Table below has 12 point defects in crystals that contain indium. Columns: outward shift of the neighbours, gap between filled and empty levels and maximum shift of a host atom. All values calculated with LDA in CP2K.

| crystal | crystal structure | defect | mean outward shift of neighbours (Å) | gap between filled and empty levels (eV) | max. shift of a host atom (Å) |
|---|---|---|---|---|---|
| Al5InAs6 | P3m1 | In-on-Al antisite (site 4 of 5), cell of 48 atoms | 0.1 | 1.014 | 0.15 |
| Ga2In2AsP3 | R3m | In-on-Ga antisite (next to 1 As and 3 P), cell of 32 atoms | 0.1 | 0.176 | 0.16 |
| In4SbAsP2 | R3m | Sb-on-In antisite (next to 1 P and 3 Sb), cell of 32 atoms | 0.1 | 0.000 | 0.35 |
| Ga5InAs4P2 | Pm | As-on-Ga antisite (site 5 of 5), cell of 24 atoms | 0.1 | 0.000 | 0.20 |
| GaIn4AsP4 | R3m | As-on-P antisite (site 3 of 4), cell of 30 atoms | 0.1 | 0.091 | 0.07 |
| InAlN2 | Pmn2_1 | Al-on-In antisite, cell of 32 atoms | -0.2 | 1.397 | 0.24 |
| Al5InSb6 | Pm | Al vacancy (site 5 of 5), cell of 23 atoms | -0.2 | 0.000 | 0.30 |
| In6As5P | P3m1 | In vacancy (site 1 of 6), cell of 35 atoms | -0.3 | 0.000 | 0.58 |
| AgInTe2 | P-4m2 | Ag vacancy, cell of 31 atoms | -0.3 | 0.000 | 0.27 |
| AlGaIn2As4 | R3m | In vacancy (site 1 of 2), cell of 31 atoms | -0.4 | 0.000 | 0.40 |
| Ga5InSb4As2 | P3m1 | As vacancy (next to 1 Ga and 3 In), cell of 35 atoms | -0.5 | 0.000 | 0.53 |
| InSe | P6_3/mmc | In vacancy, cell of 31 atoms | -0.7 | 0.000 | 1.33 |

Where the maximum shift of a host atom is larger, the outward shift of the neighbours is mostly smaller. The Sb-on-In antisite in In4SbAsP2 is an exception with respect to the Al-on-In antisite in InAlN2. Its maximum shift of a host atom is larger (0.35 Å against 0.24 Å), but its outward shift of the neighbours is larger (0.1 Å against -0.2 Å). For maximum shift of a host atom, the In vacancy in InSe is at the top with 1.33 Å and the As-on-P antisite in GaIn4AsP4 at the bottom with 0.07 Å.